Calculations with r2SCAN in VASP gave the net spin moment per atom and band gap on the k-point mesh of the 10 crystals that contain fluorine in this table. The geometries come from an earlier relaxation with another method, PBE+U. A gap below 0.1 eV counts as zero. Only the mean atomic mass is taken from the formula. The calculations do not supply it.

```
crystal                net moment per atom (μB)  mean atomic mass (u)  gap on the k-point mesh (eV)
Li6Ti2CrF18 (P-3m1)                         0.1                  19.7                           0.9
K3Fe2F7 (I4/mmm)                            0.0                  30.2                           1.3
Sr3V2O5F2 (I4/mmm)                          0.0                  40.2                           0.0
Cs3Fe2CoF9 (P6_3/mmc)                       0.0                  49.4                           0.0
VTlF4 (C2/c)                                0.3                  55.2                           0.9
CaLiFeF6 (P-31c)                            0.6                  24.1                           2.9
GaTl2FeF7 (Imma)                            0.4                  60.7                           1.1
RbFe2F5 (Imma)                              0.0                  36.5                           0.5
VAg2O2F (P-1)                               0.0                  52.9                           0.0
VMnO2F4 (P3_1)                              0.5                  26.7                           0.9
```

Where the band gap on the k-point mesh is larger, the net spin moment per atom tends to be larger as well. K3Fe2F7 and Li6Ti2CrF18 go against it. Although the band gap on the k-point mesh of K3Fe2F7 (1.3 eV) is larger than that of Li6Ti2CrF18 (0.9 eV), its net spin moment per atom (0.0 μB) is smaller than the 0.1 μB of Li6Ti2CrF18.